For 6 crystals of space group P-6 that contain germanium, the formation energy and lattice parameter c were computed with PBE in the unnamed code, and the results appear in the table.

| crystal | formation energy (eV/atom) | c (Å) |
|---|---|---|
| Si3Ge3N8 | −0.5197 | 3.0169 |
| CaCdGeSe3 | −0.6537 | 3.7969 |
| CaMgGeSe3 | −0.8924 | 3.7115 |
| CaHgGeSe3 | −0.5807 | 4.4337 |
| CaZnGeSe3 | −0.6144 | 3.6758 |
| Ti3Ni3SiGe2 | −0.7032 | 3.7204 |

In this table, the formation energy and the lattice parameter c showed no clear relation to each other. Along the series CaZnGeSe3 3.6758 Å, CaCdGeSe3 3.7969 Å, CaHgGeSe3 4.4337 Å, in which one element moved down a group of the periodic table, the lattice parameter c rose at every step.